Data: surface energy and work function of films with (010) faces

The table lists surface energy and work function for 14 films with (010) faces, calculated with PBEsol in VASP 6.6.1.

| crystal | crystal structure | film | surface energy (J/m²) | work function (eV) |
|---|---|---|---|---|
| TiW4(010) | Fmmm | 4.5 Å | 3.3 | 4.7 |
| TaNb3Ru4(010) | Cmmm | 11.9 Å | 3.2 | 4.5 |
| Lu3InN4(010) | C2/m | 5.0 Å | 2.7 | 3.5 |
| Co2P(010) | Pnma | 6.9 Å | 2.5 | 5.0 |
| Al5FeCu4(010) | C2/m | 4.0 Å | 1.6 | 4.6 |
| ZrNb2CN2(010) | Immm | 6.7 Å | 1.5 | 3.0 |
| ZrHfIn2(010) | P2_1/m | 4.1 Å | 1.4 | 4.1 |
| AgAu3(010) | C2/m | 8.6 Å | 1.2 | 4.9 |
| TiSe(010) | Pnma | 6.8 Å | 1.2 | 4.0 |
| Si3Sn2C(010) | Imm2 | 11.8 Å | 1.1 | 4.4 |
| Mg2Cu(010) | Fddd | 6.7 Å | 1.1 | 3.8 |
| CuAg2Sn(010) | Pm | 20.6 Å | 0.8 | 4.6 |
| CuF2(010) | P2_1/c | 7.0 Å | 0.5 | 7.3 |
| InBi(010) | Immm | 15.5 Å | 0.4 | 4.1 |

The data show no clear dependence of work function on surface energy. The 4 crystals that contain copper have a mean surface energy of 1.0 J/m², the others one of 1.9 J/m².